Computed densities of states near the Fermi level across crystals that contain yttrium

Here we compare densities of states near the Fermi level for 9 crystals that contain yttrium. The values come from calculations with r2SCAN, run in VASP 6.6.1. Each crystal structure was first relaxed with PBEsol, then used in these calculations. One column is different. The mean atomic mass comes from the formula, not from the calculations.

| crystal | structure | mean atomic mass (u) | DOS within 0.2 eV of the Fermi level (states/eV per atom) |
|---|---|---|---|
| YScB2N4 | P4/mmm | 26 | 0.24 |
| YAl2Ge2 | P-3m1 | 58 | 0.29 |
| YAl | CsCl type | 58 | 0.31 |
| YAl3 | P6_3/mmc | 42 | 0.31 |
| YInCu2 | Heusler | 83 | 0.31 |
| LiYAgP2 | Pmmm | 53 | 0.34 |
| Y2In3Cd3 | P-6m2 | 107 | 0.49 |
| YMoSi | P4/nmm | 71 | 0.76 |
| Y2In | P6_3/mmc | 98 | 1.18 |

Compare the two ends. Y2In shows the highest density of states near the Fermi level, 1.18 states/eV per atom. YScB2N4 shows the lowest density of states near the Fermi level, 0.24 states/eV per atom. Look at density of states near the Fermi level and mean atomic mass side by side. A higher density of states near the Fermi level usually comes with a higher mean atomic mass. One exception is YAl3 compared with YAl2Ge2. The density of states near the Fermi level of YAl3 is higher (0.31 states/eV per atom against 0.29 states/eV per atom). Its mean atomic mass, 42 u, is still lower than the 58 u of YAl2Ge2. Group the crystals by whether they contain indium. There are 3 that do, with a mean density of states near the Fermi level of 0.66 states/eV per atom. The others have a mean of 0.38 states/eV per atom.